Each row of the table is one of 6 silicon vacancies, and the columns give its outward shift of the neighbours, maximum shift of a host atom and defect formation energy. The numbers were calculated in UPET 0.3.1 with PET-MAD-S 1.6+D3(BJ).

| crystal | crystal structure | defect | mean outward shift of neighbours (Å) | max. shift of a host atom (Å) | defect formation energy (eV) |
|---|---|---|---|---|---|
| Ti2Pt2SiGe | R3m | Si vacancy, cell of 23 atoms | 0.059 | 0.06 | 3.770 |
| SiC | P6_3mc | Si vacancy (site 3 of 3), cell of 47 atoms | 0.204 | 0.23 | 7.680 |
| SiGe2Sn | I-42d | Si vacancy, −3% biaxial strain in the (001) plane, cell of 31 atoms | -0.320 | 0.34 | 1.976 |
| SiGe4 | C2/m | Si vacancy, cell of 29 atoms | -0.339 | 0.39 | 2.524 |
| Si5SnC6 | Pm | Si vacancy (site 3 of 5), cell of 23 atoms | 0.300 | 0.74 | 7.309 |
| Si3As4 | P-43m | Si vacancy, cell of 27 atoms | -0.602 | 0.77 | 0.881 |

The outward shift of the neighbours ranges from -0.602 Å for the Si vacancy in Si3As4 to 0.300 Å for the Si vacancy in Si5SnC6. As a rule, the outward shift of the neighbours is larger where the defect formation energy is higher. This is a tendency, not a strict law. The Si vacancy in SiC and the Si vacancy in Si5SnC6 go against this tendency. The Si vacancy in SiC has the higher defect formation energy of the two (7.680 eV against 7.309 eV), yet its outward shift of the neighbours (0.204 Å) is smaller than that of the Si vacancy in Si5SnC6 (0.300 Å).